The 12 crystals of three elements in the table below were treated with PBE in VASP 6.6.1, and their calculated formation energy and maximum atomic spin moment are listed.

```
crystal     structure  formation energy (eV/atom)  max. spin moment of an atom (μB)
Nb6Ni16Ge7      Fm-3m                       -0.37                              0.00
Sc10CrBi5        I422                       -0.43                              2.50
Ni2PbAs          Pnma                       -0.06                              0.00
Ca2MnP2            Cm                       -0.89                              3.96
LuTiNi11         Imm2                       -0.26                              0.20
CoRuP3          P-4c2                       -0.10                              0.00
VCoB3            Cmcm                       -0.62                              0.00
MnCoNi           P3m1                        0.12                              2.38
Hf9Mn4B      P6_3/mmc                       -0.17                              0.93
LaCr4C4        P4_2/n                        0.01                              0.79
CrCoGe2          P2_1                       -0.06                              0.85
Fe8Ni3Si5       Pm-3m                       -0.28                              0.71
```

Of the crystals considered, MnCoNi has the highest formation energy, at 0.12 eV/atom, whereas Ca2MnP2, at -0.89 eV/atom, has the lowest. We find no evident correlation between the maximum atomic spin moment and the formation energy across these crystals.